# Calculated change in volume per atom and density of states near the Fermi level for point defects in crystals that contain selenium

These 10 point defects in crystals that contain selenium are listed with their change in volume per atom and density of states near the Fermi level, which we calculated with PBE+D3(BJ) in the unnamed plane-wave code.

```
crystal	crystal structure	defect	change in volume (%)	DOS within 0.4 eV of the Fermi level (states/eV per atom)
Sc2TeSe	P3m1	S-doped, cell of 36 atoms	-1.7	0.56
Ti3Te2Se4	P-3m1	As-doped, cell of 36 atoms	-1.1	0.41
WMoTe2Se2	Pm	25% Sb	-1.1	0.36
Pt2TeSe2S	P3m1	P-doped, cell of 24 atoms	-0.6	0.28
Hf2Te2SeS	Cm	P-doped, cell of 24 atoms	-0.4	0.23
Bi8TeSe3	P3m1	In-doped, cell of 48 atoms	-0.3	0.44
Ga2GeSe	R3m	Cd-doped, cell of 64 atoms	0.7	0.17
Ge5Se3S7	P3m1	Sb-doped, cell of 60 atoms	1.0	0.15
V2TeSeS2	P3m1	8.33% In	2.6	0.58
Cu2TeSe	Pmm2	Ga-doped, cell of 32 atoms	2.7	0.38
```

Ga-doped Cu2TeSe has the largest change in volume per atom in the table, 2.7 %, while S-doped Sc2TeSe has the smallest, -1.7 %. Plot density of states near the Fermi level against change in volume per atom for this set and you get a scatter without an obvious trend.